This screening covers 18 single layers that contain selenium. For each crystal, the density of states near the Fermi level and work function were computed at the PBEsol level using Quantum ESPRESSO.

```
crystal,DOS within 0.2 eV of the Fermi level (states/eV per atom),work function (eV)
WSeC,0.31,4.098
Ru3Se4,0.75,4.253
ReMoSe4,0.42,4.312
ReMoSe2S2,0.47,4.349
TiMoTe2Se2,0.55,4.683
FeRuSeC,0.84,4.711
PtMoSe4,0.77,4.730
NbFeSe4,0.26,4.739
Ta3Se4S2,0.49,4.857
TiMoSe4,0.59,5.038
ZrHfNb2Se8,0.44,5.052
Ga2Te2Se,0.38,5.084
PtWSe2S2,0.49,5.091
Nb2Te3Se,0.90,5.102
NbNiSe4,0.38,5.114
V3Se4S2,0.61,5.125
VSbSe4,0.51,5.252
VMoSe4,0.64,5.440
```

Work function and density of states near the Fermi level show no clear relation in this table. Of all crystals listed, VMoSe4 has the largest work function (5.440 eV). WSeC has the smallest work function (4.098 eV).